Table of maximum gap near the Fermi level and distance to the site's neighbours for point defects in crystals that contain copper

Here are 13 point defects in crystals that contain copper with their maximum gap near the Fermi level and distance to the site's neighbours, calculated with PBE using Quantum ESPRESSO.

| crystal | crystal structure | defect | max. gap near the Fermi level (eV) | mean distance to neighbours (Å) |
|---|---|---|---|---|
| Na2CuAgO4 | P-1 | N-doped, cell of 24 atoms | 0.7 | 1.92 |
| CrCuGe2O6 | R3 | Ti-doped, cell of 40 atoms | 0.3 | 2.05 |
| KZrCuS3 | Cmcm | Pb-doped, cell of 36 atoms | 0.8 | 2.68 |
| AlInCu2O4 | R-3m | Pb-doped, cell of 32 atoms | 0.8 | 2.28 |
| LaCuSO | Cmme | 25% Mg, +0.5% biaxial strain in the (110) plane | 1.9 | 2.46 |
| Cu2O | Pn-3m | Pb-doped, cell of 24 atoms | 0.7 | 2.41 |
| CuSbS2 | Pnma | 25% Zn | 0.2 | 2.36 |
| SrCu2O2 | I4_1/amd | 25% N | 1.3 | 1.81 |
| Cu3AgO2 | R-3m | Li-doped, cell of 24 atoms | 0.8 | 1.83 |
| Cu2S3O12 | R-3 | Zn-doped, cell of 34 atoms | 4.8 | 2.11 |
| GaCuO2 | P6_3/mmc | 25% Zn | 0.4 | 2.06 |
| CuAgHgI4 | P222 | Ga-doped, cell of 28 atoms | 0.9 | 2.85 |
| AlCuS2 | I-42d | Ni-doped, cell of 32 atoms | 1.1 | 2.27 |

No clear link shows up between the distance to the site's neighbours and the maximum gap near the Fermi level in this set. In terms of maximum gap near the Fermi level, the range runs from 0.2 eV for CuSbS2 with 25% Zn up to 4.8 eV for Zn-doped Cu2S3O12.